### Values of volume per atom, density and minimum direct gap across crystals of space group P-3m1

The table below lists the volume per atom, density and minimum direct gap of 12 crystals of space group P-3m1, all calculated with r2SCAN+D3(BJ) in VASP 6.6.1.

```
crystal      volume per atom (Å³)  density (g/cm³)  minimum direct gap (eV)
CdH2O2                      9.751              5.0                     2.64
Lu2SeO2                    15.720              9.7                     2.61
SiH                        15.949              1.5                     2.42
SiP                        20.412              2.4                     2.15
Mg2Sc2Te2S3                25.746              3.5                     2.11
HfSn2S6                    22.699              4.9                     2.03
ZrHfS4                     22.437              4.9                     1.83
PtSnSe4                    23.728              7.3                     1.21
GeSn3Se4S4                 23.692              5.1                     0.80
Sb2S3                      24.476              4.6                     0.62
Sb2Se3                     27.512              5.8                     0.28
AsS                        20.787              4.3                     0.21
```

Of all the entries, Sb2Se3 has the largest volume per atom, at 27.512 Å³, and CdH2O2 has the smallest, at 9.751 Å³. Crystals with a larger minimum direct gap tend to have a smaller volume per atom, though this is a tendency and not a strict rule.

For Mg2Sc2Te2S3 and AsS the rule breaks down. The minimum direct gap is 2.11 eV for Mg2Sc2Te2S3 and 0.21 eV for AsS, while the volume per atom is 25.746 Å³ for Mg2Sc2Te2S3 and 20.787 Å³ for AsS, so the volume per atom of Mg2Sc2Te2S3 is larger. The 6 crystals that contain sulfur have a mean volume per atom of 23.306 Å³. The others average 18.845 Å³.